For 15 crystals with the diamond structure we calculated the density and lattice parameter a with LDA, using VASP. The results are collected in the table below.

```
crystal  density (g/cm³)  a (Å)
Sb                  5.07  6.832
Br                  3.49  6.728
Y                   4.12  6.595
La                  6.69  6.511
In                  5.63  6.470
Se                  4.46  6.172
As                  4.66  5.976
W                  13.02  5.725
S                   2.38  5.636
Mo                  7.33  5.581
Re                 14.49  5.547
Ru                  8.70  5.364
Be                  1.06  4.828
Fe                  6.94  4.747
B                   2.23  4.004
```

For the crystals in the table, the lattice parameter a and the density appear to be unrelated. Although their lattice parameters a are nearly equal, at 5.636 Å for S and 5.547 Å for Re, the two crystals differ markedly in density: 2.38 g/cm³ against 14.49 g/cm³. At 6.832 Å, the lattice parameter a of Sb is the largest in the set. The smallest value, 4.004 Å, belongs to B.